**Debye temperature, estimated Vickers hardness and mean nearest-neighbour distance of crystals of space group P-43m**

Each of the 15 crystals of space group P-43m in this table has its Debye temperature, estimated Vickers hardness and mean nearest-neighbour distance from a PBEsol calculation run in VASP.

```
crystal   elastic Debye temperature (K)  estimated Vickers hardness (GPa)  mean nearest-neighbour distance (Å)
In4As3N                          237.83                                 4                               2.3859
Si5Ge3                           484.05                                 9                               2.3748
In4PN3                           331.19                                 6                               2.2330
Ga4Sb3P                          281.22                                 5                               2.5027
Al4As3N                          432.30                                 7                               2.1624
Sn5C3                            284.08                                 5                               2.3206
Ga3BAs4                          379.69                                 8                               2.2566
Al4P3N                           590.66                                 8                               2.1210
B4SbP3                           787.70                                20                               2.0162
Si3GeC4                          991.16                                27                               1.9014
AlIn3As4                         263.47                                 4                               2.5369
GaB3N4                          1232.04                                36                               1.6470
SiSn7                            218.62                                 4                               2.7094
Ga4As3P                          354.07                                 7                               2.4047
Ga4As3N                          347.05                                 7                               2.1989
```

Where the estimated Vickers hardness is higher, the Debye temperature is usually higher too. Si5Ge3 and Al4P3N do not fit the pattern. The estimated Vickers hardness of Si5Ge3, 9 GPa, is higher than that of Al4P3N, 8 GPa, but its Debye temperature is lower: 484.05 K versus 590.66 K.